### Point defects in crystals that contain tin compared by maximum shift of a host atom and outward shift of the neighbours

Each row is one of 9 point defects in crystals that contain tin. The columns give maximum shift of a host atom and outward shift of the neighbours. Every value was calculated with PBEsol, using the unnamed code.

| crystal | crystal structure | defect | max. shift of a host atom (Å) | mean outward shift of neighbours (Å) |
|---|---|---|---|---|
| Ba3Sn2PbO9 | P-3m1 | Ba vacancy (site 2 of 2), cell of 29 atoms | 0.16 | 0.074 |
| SnPb4TeSe4 | Cm | Pb-on-Se antisite (site 2 of 4), cell of 30 atoms | 0.08 | 0.060 |
| SiGe2Sn | P3m1 | Ge-on-Si antisite (next to 1 Ge and 3 Si), cell of 32 atoms | 0.04 | 0.043 |
| Ba2ZrSnO6 | P4/mmm | O vacancy (next to 2 Zr), cell of 29 atoms | 0.06 | 0.000 |
| CdSn3Se4 | R-3m | Sn-on-Se antisite (next to 6 Sn), cell of 32 atoms | 0.11 | −0.013 |
| CuPd2Sn | P4/mmm | Sn vacancy, cell of 31 atoms | 0.09 | −0.052 |
| Sn4TeS7 | – | Sn vacancy (next to 6 S), sheet, cell of 35 atoms | 0.87 | −0.275 |
| NiCuAgSn | P2_1/m | Sn vacancy, cell of 31 atoms | 2.51 | −0.290 |
| Si3Ge3SnC | Pmm2 | Ge vacancy (next to 2 Si and 2 Sn), cell of 31 atoms | 1.62 | −0.432 |

No crystal here exceeds the Ba vacancy in Ba3Sn2PbO9 in outward shift of the neighbours, at 0.074 Å. None falls below the Ge vacancy in Si3Ge3SnC, at −0.432 Å. The outward shift of the neighbours and the maximum shift of a host atom tend to move in opposite directions. Crystals with a larger outward shift of the neighbours mostly have a smaller maximum shift of a host atom. The trend fails for the Ba vacancy in Ba3Sn2PbO9 and the O vacancy in Ba2ZrSnO6. By outward shift of the neighbours, the Ba vacancy in Ba3Sn2PbO9 is ahead: 0.074 Å against 0.000 Å. By maximum shift of a host atom, the result is larger for the Ba vacancy in Ba3Sn2PbO9: 0.16 Å against 0.06 Å.